### A table of films with (0001) faces with their mean nearest-neighbour distance and minimum direct gap

For 8 films with (0001) faces, the mean nearest-neighbour distance and minimum direct gap were calculated with PBE, using VASP, and are collected in the table that follows.

| crystal | crystal structure | film | mean nearest-neighbour distance (Å) | minimum direct gap (eV) |
|---|---|---|---|---|
| Al2O3(0001) | R-3c | 8.7 Å | 1.8066 | 4.7 |
| Lu2O3(0001) | P-3m1 | 5.8 Å | 2.2290 | 3.9 |
| AlN(0001) | P6_3/mmc | 8.4 Å | 1.9135 | 3.6 |
| Y2O3(0001) | R-3c | 10.1 Å | 2.1744 | 2.4 |
| ZnSnO3(0001) | R-3 | 4.8 Å | 1.9545 | 2.4 |
| In2Rh4S9(0001) | – | 8 Å, In at the surface | 2.3538 | 1.1 |
| Te(0001) | P3_121 | 6.0 Å | 3.0995 | 0.8 |
| SrCd2P2(0001) | P-3m1 | 14.6 Å | 2.7275 | 0.7 |

The mean nearest-neighbour distance ranges from 1.8066 Å for Al2O3(0001) to 3.0995 Å for Te(0001). In most cases, the crystals whose mean nearest-neighbour distance is larger are those whose minimum direct gap is smaller. The tendency does not hold in every case. Compare Lu2O3(0001) and ZnSnO3(0001): the former has the larger mean nearest-neighbour distance (2.2290 Å against 1.9545 Å), but its minimum direct gap is larger (3.9 eV against 2.4 eV).